### Computed maximum shift of a host atom and defect formation energy for a set of point defects in crystals that contain silver

The table lists the maximum shift of a host atom and defect formation energy of 18 point defects in crystals that contain silver, all calculated with PET-OMat-S in UPET.

```
crystal,crystal structure,defect,max. shift of a host atom (Å),defect formation energy (eV)
InAgO2,R-3m,"Ag vacancy, cell of 27 atoms",0.058,1.2
AgSn2,fluorite,"Sn vacancy, cell of 23 atoms",0.098,0.7
AgAu2Pt3,Amm2,"Au vacancy (site 1 of 2), cell of 35 atoms",0.098,0.6
CuAg7O4,R-3m,"Ag vacancy (site 2 of 3), cell of 23 atoms",0.161,0.5
AlAgSe2,I-42d,"Ag vacancy, cell of 31 atoms",0.167,0.3
Ag3BiTe4,C2/m,"Te vacancy (next to 4 Ag and 2 Bi), cell of 23 atoms",0.209,0.8
AlAgTe2,R-3m,"Li interstitial, cell of 29 atoms",0.236,-0.8
Li2AgSn,F-43m,"Li vacancy (next to 4 Ag and 4 Li), cell of 31 atoms",0.240,1.1
GaInAg9Bi,P3m1,"Ag vacancy (next to 8 Ag, 1 Bi, 1 Ga and 2 In), cell of 35 atoms",0.258,0.4
Cs2CrAgCl6,P-3m1,"Cl vacancy, cell of 29 atoms",0.269,2.3
Zn2InAgSe4,Cm,"Zn vacancy (site 1 of 2), cell of 31 atoms",0.295,2.2
Cs2InAgBr6,Fm-3m,"In vacancy, cell of 39 atoms",0.317,3.6
SrNiAgAs2,I-4m2,"Ag vacancy, +2% biaxial strain in the (001) plane, cell of 24 atoms",0.358,-0.5
In4CuAg,I422,"Cu-on-In antisite, cell of 24 atoms",0.368,0.5
AlCd2AgTe4,Pmm2,"Al interstitial, cell of 33 atoms",0.675,1.1
La3AgSiS7,P6_3,"Ar interstitial, cell of 25 atoms",0.976,3.0
CaHfAg2Sb4,P4mm,"Ca interstitial, cell of 33 atoms",2.141,0.8
AgI,I-4m2,"Li interstitial, +3% biaxial strain in the (001) plane, cell of 33 atoms",2.889,-0.7
```

The maximum shift of a host atom ranges from 0.058 Å for the Ag vacancy in InAgO2 to 2.889 Å for the Li interstitial in AgI. Knowing the defect formation energy of a crystal here says little about its maximum shift of a host atom.